Exercise: comparing surface energy and mean nearest-neighbour distance across films with (101) faces

Let us work through a set of 12 films with (101) faces. Their surface energy and mean nearest-neighbour distance were calculated with UPET 0.3.1 at the PET-OMAD-S level and are listed below.

```
crystal        crystal structure    film  surface energy (J/m²)  mean nearest-neighbour distance (Å)
BiVO4(101)                I4_1/a   9.3 Å                    0.4                                1.796
SrB2C2(101)               I4/mcm   8.9 Å                    1.3                                1.731
NiO(101)                P4_2/mmc   7.3 Å                    1.2                                1.820
Bi2SeO2(101)              I4/mmm  11.1 Å                    0.5                                2.351
Al2Cu(101)                I4/mcm   7.6 Å                    1.2                                2.483
BaRu2As2(101)             I4/mmm   7.8 Å                    1.3                                2.589
Mg2Zn(101)                I4/mmm   9.3 Å                    0.9                                2.784
Sn(101)                 I4_1/amd  11.3 Å                    0.4                                2.930
RhPb2(101)                I4/mcm   8.8 Å                    0.7                                2.760
GeO2(101)                 rutile   4.8 Å                    1.1                                1.746
Sr2Cu6P5(101)             I4/mmm   4.1 Å                    0.9                                2.348
V4W3(101)                 I4/mmm   9.1 Å                    3.4                                2.539
```

There is no obvious tendency linking surface energy and mean nearest-neighbour distance among these crystals. Reading down the mean nearest-neighbour distance column, Sn(101) has the largest value at 2.930 Å, and SrB2C2(101) has the smallest at 1.731 Å.